## Crystals that contain germanium: volume per atom and density

The table lists 10 crystals that contain germanium with their volume per atom and density. I calculated all values with rigid-ion Morse in LAMMPS 22 Jul 2025.

```
crystal	structure	volume per atom (Å³)	density (g/cm³)
SiGe2SnO8	Pmmn	9.764	5.95
ZrSiGe2O8	Immm	9.960	5.45
MnGeO3	R-3	10.532	5.54
ZrTi2GeO8	Cmmm	10.761	4.98
Sc2SiGeO7	C2/m	12.140	3.76
GeSn3O8	Cm	13.115	5.87
Sr2MgGe2O7	P-42_1m	15.713	4.02
Si2GeSnO8	P3m1	20.608	2.52
TiGeO4	P6_3mc	22.016	2.32
GeSn3O8	R3m	26.728	2.88
```

Where the volume per atom is larger, the density is usually lower. Compare GeSn3O8 (Cm) with ZrSiGe2O8: GeSn3O8 (Cm) has the larger volume per atom (13.115 Å³ versus 9.960 Å³), but a density (5.87 g/cm³) that is higher than that of ZrSiGe2O8 (5.45 g/cm³). Although GeSn3O8 (Cm) has the larger volume per atom, it is denser than ZrSiGe2O8 because its atoms are heavier on average: 46 u against 33 u. Density is mean atomic mass over volume per atom, so this accounts for the difference. Of all entries, SiGe2SnO8 shows the highest density, 5.95 g/cm³. At the other end is TiGeO4, with 2.32 g/cm³.